On the ionisation energy, surface energy and band gap of films that contain silicon

In the table that follows, 8 films that contain silicon are listed together with their ionisation energy, surface energy and band gap. These values were not measured but calculated, with PBE in GPAW 26.7.0.

<table>
<tr><th>crystal</th><th>crystal structure</th><th>film</th><th>ionisation energy (eV)</th><th>surface energy (J/m²)</th><th>band gap (eV)</th></tr>
<tr><td>HfSiC2(10-10)</td><td>P6_3mc</td><td>8.8 Å</td><td>4.512</td><td>1.50</td><td>0.5</td></tr>
<tr><td>Si3GeSnC3(11-20)</td><td>P3m1</td><td>6.8 Å</td><td>4.557</td><td>0.81</td><td>0.4</td></tr>
<tr><td>SiGe2C3(010)</td><td>Cm</td><td>9.6 Å</td><td>4.618</td><td>1.07</td><td>0.2</td></tr>
<tr><td>MgSiN2(11-20)</td><td>P3m1</td><td>7.8 Å</td><td>4.804</td><td>0.89</td><td>1.7</td></tr>
<tr><td>ZnSiP2(110)</td><td>I-42d</td><td>5.7 Å</td><td>5.489</td><td>0.85</td><td>0.3</td></tr>
<tr><td>Al4SiO8(001)</td><td>C2/m</td><td>22.3 Å</td><td>6.510</td><td>1.65</td><td>2.6</td></tr>
<tr><td>SiO2(001)</td><td>P4_32_12</td><td>5.3 Å</td><td>7.950</td><td>1.87</td><td>3.4</td></tr>
<tr><td>K2SiF6(110)</td><td>Fm-3m</td><td>5.8 Å</td><td>8.208</td><td>0.16</td><td>6.7</td></tr>
</table>

The values of the band gap spanned the range between SiGe2C3(010), with 0.2 eV, and K2SiF6(110), with 6.7 eV. Crystals with a higher ionisation energy tended to have a larger band gap as well. An exception was found in SiGe2C3(010) and HfSiC2(10-10). Although the ionisation energy was higher for SiGe2C3(010) (4.618 eV) than for HfSiC2(10-10) (4.512 eV), the band gap of SiGe2C3(010) was smaller: 0.2 eV against 0.5 eV. Crystals that contain carbon, of which there were 3, had a mean band gap of 0.4 eV, compared with 2.9 eV for all others.